Using Quantum ESPRESSO 7.5 and PBEsol, we determined the work function, surface energy and density of states near the Fermi level of 7 films with (010) faces. The table summarizes these results.

| crystal | crystal structure | film | work function (eV) | surface energy (J/m²) | DOS within 0.2 eV of the Fermi level (states/eV per atom) |
|---|---|---|---|---|---|
| CoNiGe2(010) | Pmn2_1 | 15.8 Å | 4.741 | 2.45 | 0.7 |
| Al6Ni5Cu(010) | Cmmm | 18.3 Å | 4.782 | 1.79 | 0.4 |
| Al2CoNi(010) | Pmc2_1 | 4.9 Å | 3.791 | 1.73 | 0.5 |
| TiGe2(010) | Immm | 7.0 Å | 4.300 | 1.63 | 0.6 |
| NbSb2(010) | C2/m | 5.4 Å | 4.433 | 1.41 | 0.7 |
| ZnAl4Ag2Pd(010) | Amm2 | 7.4 Å | 4.243 | 1.13 | 0.3 |
| CoTe2(010) | Pnnm | 18.6 Å | 4.748 | 0.48 | 0.6 |

Within this set of crystals, the surface energy showed no clear dependence on the density of states near the Fermi level. The surface energy ranged from 0.48 J/m² for CoTe2(010) to 2.45 J/m² for CoNiGe2(010).